Calculated values: maximum gap near the Fermi level and outward shift of the neighbours of point defects in crystals that contain sulfur

All values in the table were calculated with r2SCAN+D3(BJ) in the unnamed plane-wave code and give the maximum gap near the Fermi level and outward shift of the neighbours of 15 point defects in crystals that contain sulfur.

<table>
<tr><th>crystal</th><th>crystal structure</th><th>defect</th><th>max. gap near the Fermi level (eV)</th><th>mean outward shift of neighbours (Å)</th></tr>
<tr><td>TiS3</td><td>P2_1/m</td><td>Ti vacancy, cell of 31 atoms</td><td>0.33</td><td>0.06</td></tr>
<tr><td>WMo3S8</td><td>Imm2</td><td>S vacancy (site 3 of 4), cell of 23 atoms</td><td>0.34</td><td>-0.03</td></tr>
<tr><td>W2Mo2Se3S5</td><td>P3m1</td><td>S vacancy (site 4 of 5), cell of 35 atoms</td><td>0.39</td><td>-0.05</td></tr>
<tr><td>W4Se5S3</td><td>Cm</td><td>S-on-W antisite (site 4 of 4), cell of 24 atoms</td><td>0.40</td><td>0.04</td></tr>
<tr><td>Hf2PtS6</td><td>P-3m1</td><td>Pt vacancy, cell of 35 atoms</td><td>0.53</td><td>-0.14</td></tr>
<tr><td>ZrSeS</td><td>P3m1</td><td>S-on-Se antisite (site 2 of 3), cell of 36 atoms</td><td>0.56</td><td>-0.03</td></tr>
<tr><td>GaInSeS</td><td>P-6m2</td><td>S vacancy, cell of 31 atoms</td><td>0.57</td><td>-0.23</td></tr>
<tr><td>HfSn2SeS5</td><td>P3m1</td><td>Hf-on-Sn antisite (next to 6 S), cell of 36 atoms</td><td>0.58</td><td>-0.01</td></tr>
<tr><td>Zr3Se4S2</td><td>P-3m1</td><td>Se-on-S antisite, cell of 36 atoms</td><td>0.60</td><td>0.03</td></tr>
<tr><td>SbAsS3</td><td>C2/m</td><td>S-on-As antisite, cell of 30 atoms</td><td>0.61</td><td>0.26</td></tr>
<tr><td>In8TeSe6S</td><td>P3m1</td><td>Te-on-In antisite (site 2 of 8), cell of 48 atoms</td><td>0.81</td><td>0.21</td></tr>
<tr><td>LuHS</td><td>P4/nmm</td><td>S vacancy, cell of 23 atoms</td><td>1.00</td><td>-0.01</td></tr>
<tr><td>Al4TeSeS2</td><td>P3m1</td><td>S-on-Te antisite, cell of 72 atoms</td><td>1.11</td><td>-0.10</td></tr>
<tr><td>Hf3Se5S</td><td>Cm</td><td>Se vacancy (site 2 of 5), cell of 26 atoms</td><td>1.27</td><td>0.31</td></tr>
<tr><td>Zn4SeS3</td><td>Amm2</td><td>Zn vacancy (next to 2 S and 2 Se), cell of 47 atoms</td><td>2.33</td><td>-0.15</td></tr>
</table>

The outward shift of the neighbours is largest for the Se vacancy in Hf3Se5S (0.31 Å) and smallest for the S vacancy in GaInSeS (-0.23 Å). Across the table, the maximum gap near the Fermi level gives no clear indication of the outward shift of the neighbours.